### Calculated density and volume per atom for crystals of space group R3m that contain arsenic

We calculated density and volume per atom for 16 crystals of space group R3m that contain arsenic. The method was PBE, and the program was VASP 6.6.1. The formula of each crystal fixes its mean atomic mass. The calculations play no part in it.

```
crystal	mean atomic mass (u)	density (g/cm³)	volume per atom (Å³)
Ga2In2Bi3As	133.87	6.5	34.170
In7Sb5As2	111.60	5.4	34.529
Ga2In3Sb4As	104.59	5.3	32.522
In4BSb4As	103.21	5.5	31.441
Ga7Sb6As	92.40	5.3	29.144
Ga3InSb2As2	89.67	5.2	28.395
Sb2AsP	87.35	5.1	28.711
Ga7Sb2As5	79.01	5.1	25.562
GaIn3As2P2	78.25	4.9	26.586
Al4In4Sb4AsP3	76.38	4.4	28.624
AlIn3As2P2	72.90	4.6	26.429
AlGa2InAs4	72.62	4.8	25.139
Ga5As3P2	63.53	4.7	22.539
AlGa3BAs5	62.16	4.7	22.082
YSc2Al2As5	60.74	4.9	20.655
AlGa3AsP3	50.50	3.9	21.524
```

The highest density belongs to Ga2In2Bi3As. The lowest belongs to AlGa3AsP3. As a tendency, a higher mean atomic mass goes with a higher density. One exception involves Al4In4Sb4AsP3 and YSc2Al2As5. Of the two, Al4In4Sb4AsP3 has the higher mean atomic mass, 76.38 u to 60.74 u. Its density, at 4.4 g/cm³, is lower than the 4.9 g/cm³ of YSc2Al2As5. Density equals mean atomic mass divided by volume per atom. For Al4In4Sb4AsP3 the volume per atom is 28.624 Å³. For YSc2Al2As5 it is 20.655 Å³. This difference makes Al4In4Sb4AsP3 less dense than YSc2Al2As5, even with its heavier atoms. For the 6 crystals that contain aluminium, the mean density is 4.5 g/cm³. For the rest it is 5.3 g/cm³.